**Calculated mean nearest-neighbour distance, formation energy and Fermi velocity of crystals of space group P-6m2**

The table lists the mean nearest-neighbour distance, formation energy and Fermi velocity of 12 crystals of space group P-6m2, calculated with PBE in the unnamed plane-wave code.

```
crystal  mean nearest-neighbour distance (Å)  formation energy (eV/atom)  mean Fermi velocity (×10⁵ m/s)
RhRu3                                  2.650                     −0.0015                             5.2
Pd2BiSb                                2.812                     −0.3549                             8.4
ZnSnO2                                 2.232                     −0.8759                             5.1
Pd2SnBi                                2.807                     −0.3847                             7.7
ZrNbC2                                 2.309                     −0.1759                             2.9
TaWSi2                                 2.565                     −0.1722                             4.6
Au2PtIr                                2.799                      0.2548                             3.1
Ag2SnBi                                3.044                      0.1332                            10.2
TiNbC2                                 2.240                     −0.2034                             2.8
Pd2BiAs                                2.717                     −0.2439                             8.1
Cu2SeO                                 2.302                     −0.0677                             2.7
MnFe3                                  2.417                      0.0412                             3.1
```

- The mean nearest-neighbour distance ranged from 2.232 Å for ZnSnO2 to 3.044 Å for Ag2SnBi.
- A tendency was seen for the mean nearest-neighbour distance to be larger in crystals with a higher Fermi velocity.
- The trend was broken by ZnSnO2 and ZrNbC2: although the Fermi velocity was higher for ZnSnO2 (5.1 ×10⁵ m/s) than for ZrNbC2 (2.9 ×10⁵ m/s), the mean nearest-neighbour distance of ZnSnO2 was smaller, at 2.232 Å against 2.309 Å.